This table gathers 9 crystals of space group R-3m and gives the formation energy, shear modulus and maximum zone-centre phonon frequency without LO shift of each, as PET-OMat-S predicts them in UPET 0.3.1.

| crystal | formation energy (eV/atom) | shear modulus (GPa) | max. phonon at Γ, no LO shift (cm⁻¹) |
|---|---|---|---|
| Cu2SbBr | −0.02 | 18 | 165 |
| Co3PtSnS2 | −0.10 | 48 | 414 |
| Sc2AlAg5 | −0.26 | 19 | 210 |
| ZrNbH4 | −0.41 | 39 | 1342 |
| NiIr3Si8 | −0.46 | 35 | 371 |
| Ta4MoC5 | −0.48 | 175 | 637 |
| LaGdH6 | −0.59 | 35 | 1118 |
| ZrMoN2 | −1.00 | 74 | 550 |
| Ca10As5Br4Cl | −1.62 | 18 | 233 |

Crystals with a higher maximum zone-centre phonon frequency without LO shift mostly have a higher shear modulus as well. The trend does not hold for LaGdH6 and Co3PtSnS2. The maximum zone-centre phonon frequency without LO shift of LaGdH6 (1118 cm⁻¹) exceeds that of Co3PtSnS2 (414 cm⁻¹), while the shear modulus of LaGdH6 (35 GPa) is lower than the 48 GPa of Co3PtSnS2.